A table of substitution energy and density of states near the Fermi level for tungsten-doped crystals

For 10 tungsten-doped crystals, the following table gives the substitution energy and density of states near the Fermi level as calculated with PBEsol in the unnamed plane-wave code.

| crystal | crystal structure | defect | substitution energy (eV) | DOS within 0.4 eV of the Fermi level (states/eV per atom) |
|---|---|---|---|---|
| ScB2 | P6/mmm | W-doped, cell of 24 atoms | 0.032 | 0.22 |
| Fe2MoB4 | Immm | W-doped, cell of 35 atoms | 0.360 | 0.54 |
| Mo3Ge | Pm-3n | W-doped, cell of 32 atoms | 0.402 | 0.50 |
| MoN | Amm2 | W-doped, −3% biaxial strain in the (10-10) plane, cell of 32 atoms | 0.410 | 0.51 |
| TaAl3 | I4/mmm | W-doped, cell of 36 atoms | 0.801 | 0.22 |
| Nb3ReSe8 | – | W-doped, sheet, cell of 36 atoms | 0.867 | 0.40 |
| TiTaNb2C4 | P2/m | W-doped, cell of 32 atoms | 1.486 | 0.34 |
| HfTi3Si4 | Pm | W-doped, cell of 32 atoms | 1.605 | 0.41 |
| VB2 | P6/mmm | W-doped, cell of 24 atoms | 1.807 | 0.39 |
| Hf3P2 | Pnma | W-doped, cell of 40 atoms | 1.993 | 0.46 |

The substitution energy does not follow the density of states near the Fermi level in any obvious way across this set of crystals. Taking the 3 crystals that contain molybdenum on their own, their density of states near the Fermi level averages 0.52 states/eV per atom. For the remaining crystals the mean is 0.35 states/eV per atom.

We treat the defects as neutral, with energies given for exchange of atoms with the pure elements.